Calculated band gap, electron affinity and ionisation energy across films with (311) faces

For 6 films with (311) faces, the band gap, electron affinity and ionisation energy listed here were calculated with PBEsol, using VASP 6.6.1.

| crystal | crystal structure | film | band gap (eV) | electron affinity (eV) | ionisation energy (eV) |
|---|---|---|---|---|---|
| Sn(311) | diamond | 9.9 Å, H-capped | 0.7 | 4.105 | 4.76 |
| Ge(311) | diamond | 8.7 Å, H-capped | 1.1 | 3.603 | 4.70 |
| Si(311) | diamond | 9.8 Å, H-capped | 1.2 | 3.773 | 4.95 |
| Na2Te(311) | antifluorite | 8.7 Å | 1.3 | 2.542 | 3.89 |
| Li2Te(311) | antifluorite | 11.8 Å | 2.1 | 2.457 | 4.58 |
| SrF2(311) | fluorite | 10.4 Å | 5.5 | 1.443 | 6.90 |

The ionisation energy ranges from 3.89 eV for Na2Te(311) to 6.90 eV for SrF2(311). Across these crystals, the band gap does not follow the ionisation energy in any evident way.